This record gives calculated densities of states near the Fermi level for 18 crystals that contain zirconium. The calculations were run in FLEUR MaX-R8.1 with WC. Before these calculations, all structures were relaxed with PBEsol. The mean atomic mass was not a result of the calculations. It followed from the chemical formula.

| crystal | DOS within 0.2 eV of the Fermi level (states/eV per atom) | mean atomic mass (u) |
|---|---|---|
| ZrPb (Pnma) | 0.34 | 149.2 |
| Zr4ZnPt (C2/m) | 0.70 | 104.2 |
| ZrHf3N4 (Cmmm) | 0.30 | 85.3 |
| ZrGe (Pnma) | 0.23 | 81.9 |
| ZrPtSi2Ge2 (C2) | 0.51 | 81.3 |
| ZrGa (Pnma) | 0.56 | 80.5 |
| Zr2HfTa2N5 (R-3m) | 0.34 | 79.3 |
| ZrCu (Cm) | 1.00 | 77.4 |
| Zr2Si (I4/mcm) | 0.50 | 70.2 |
| Zr2HfN3 (P-3m1) | 0.30 | 67.2 |
| Zr2TaC3 (I4/mmm) | 0.24 | 66.6 |
| Zr3HfN4 (R-3m) | 0.30 | 63.5 |
| ZrSnS4 (Cmmm) | 0.09 | 56.4 |
| YZr2InN4 (Cmmm) | 0.23 | 55.3 |
| ZrNb3N4 (Pm-3m) | 0.44 | 53.2 |
| ZrVSi2 (Pmc2_1) | 0.65 | 49.6 |
| Zr2NbO6 (Immm) | 0.62 | 41.3 |
| ZrCuH6 (R-3m) | 0.16 | 20.1 |

The mean atomic mass and the density of states near the Fermi level appeared unrelated for this set. The upper end of the density of states near the Fermi level range was 1.00 states/eV per atom, for ZrCu. The lower end was 0.09 states/eV per atom, for ZrSnS4.